## Net spin moment per atom and volume per atom of crystals that contain platinum from calculation

We calculated the net spin moment per atom and volume per atom of 16 crystals that contain platinum with PBE+U as implemented in VASP, and the table that follows reports the values obtained.

```json
[
  {"crystal": "CoPtIr2O6 (P2/m)", "net moment per atom (μB)": 0.00, "volume per atom (Å³)": 11.51},
  {"crystal": "V4Pt3O13 (R3m)", "net moment per atom (μB)": 0.00, "volume per atom (Å³)": 13.97},
  {"crystal": "CaMn3PtO6 (R-3c)", "net moment per atom (μB)": 0.00, "volume per atom (Å³)": 12.48},
  {"crystal": "RbMnPtF5 (Imma)", "net moment per atom (μB)": 0.00, "volume per atom (Å³)": 17.20},
  {"crystal": "LiCo3Pt4O12 (Im-3)", "net moment per atom (μB)": 0.14, "volume per atom (Å³)": 10.81},
  {"crystal": "Eu3Pt4Ge16 (I4/mmm)", "net moment per atom (μB)": 0.30, "volume per atom (Å³)": 21.28},
  {"crystal": "Sr4Gd2Pt6O13 (Fmmm)", "net moment per atom (μB)": 0.56, "volume per atom (Å³)": 16.11},
  {"crystal": "GdMg2Pt9 (P4/mbm)", "net moment per atom (μB)": 0.58, "volume per atom (Å³)": 17.83},
  {"crystal": "EuIn2Tl2Pt4 (P6_3/mmc)", "net moment per atom (μB)": 0.78, "volume per atom (Å³)": 22.14},
  {"crystal": "EuIn4Pt4 (P6_3/mmc)", "net moment per atom (μB)": 0.78, "volume per atom (Å³)": 21.42},
  {"crystal": "EuGa4Pt4 (P6_3/mmc)", "net moment per atom (μB)": 0.79, "volume per atom (Å³)": 19.12},
  {"crystal": "Eu2Ni6PtP4 (Pmn2_1)", "net moment per atom (μB)": 1.08, "volume per atom (Å³)": 14.56},
  {"crystal": "Eu6Al4Pt13 (Im-3m)", "net moment per atom (μB)": 1.83, "volume per atom (Å³)": 19.99},
  {"crystal": "Gd3NiPt6C2 (P6_3/mmc)", "net moment per atom (μB)": 1.83, "volume per atom (Å³)": 16.34},
  {"crystal": "EuInPt (Pnma)", "net moment per atom (μB)": 2.37, "volume per atom (Å³)": 24.54},
  {"crystal": "Gd2CdPt2 (P4/mbm)", "net moment per atom (μB)": 2.96, "volume per atom (Å³)": 23.03}
]
```

For the 5 crystals that contain oxygen, the mean net spin moment per atom is 0.14 μB, and for all other crystals in the table it is 1.21 μB. A general tendency emerges from the data, in that a larger volume per atom is usually found in crystals with a larger net spin moment per atom. An exception to the trend appears when Eu2Ni6PtP4 is compared with Eu3Pt4Ge16. The net spin moment per atom of Eu2Ni6PtP4, 1.08 μB, is larger than that of Eu3Pt4Ge16, 0.30 μB, and still its volume per atom is smaller, 14.56 Å³ against 21.28 Å³.